Poisson's ratio, bulk modulus and Debye temperature for a set of crystals of space group R3m

Calculations with PET-MAD-S 1.6 in UPET 0.3.1 have given us the Poisson's ratio, bulk modulus and Debye temperature of 18 crystals of space group R3m, which are set out in the table below.

| crystal | Poisson's ratio | bulk modulus (GPa) | elastic Debye temperature (K) |
|---|---|---|---|
| In3Au2Pd | 0.47 | 81.2 | 85 |
| TiMoN2 | 0.42 | 216.4 | 371 |
| HgCdSe2 | 0.37 | 47.2 | 157 |
| In4Sb2PN | 0.35 | 54.7 | 199 |
| Zn3Hg2SeS4 | 0.34 | 62.7 | 229 |
| Li2In2Ag | 0.34 | 46.5 | 208 |
| Mg5TeS4 | 0.33 | 52.3 | 317 |
| Zn5Cd2S7 | 0.33 | 69.1 | 295 |
| NbMoSiC | 0.33 | 220.1 | 489 |
| Ag4PbP10 | 0.31 | 58.7 | 271 |
| InBAsP | 0.28 | 74.9 | 340 |
| TiWGeC | 0.27 | 146.1 | 394 |
| BaSbH | 0.26 | 27.4 | 192 |
| Ge9Sn | 0.26 | 56.9 | 283 |
| Al2Ga2InP5 | 0.26 | 76.0 | 415 |
| MgGeN2 | 0.25 | 136.7 | 629 |
| Al3Ga4N7 | 0.24 | 194.1 | 730 |
| TiTa2NbC4 | 0.23 | 242.2 | 575 |

Looking across the table, the bulk modulus and the Debye temperature mostly move together, so that a higher bulk modulus usually comes with a higher Debye temperature. Against this trend, In3Au2Pd combines a higher bulk modulus than Mg5TeS4 (81.2 GPa versus 52.3 GPa) with a Debye temperature that is lower (85 K versus 317 K). The highest Debye temperature in the table belongs to Al3Ga4N7 (730 K), and the lowest to In3Au2Pd (85 K). On average, the Debye temperature is 482 K among the 4 crystals that contain nitrogen, compared with 304 K among the rest of the table.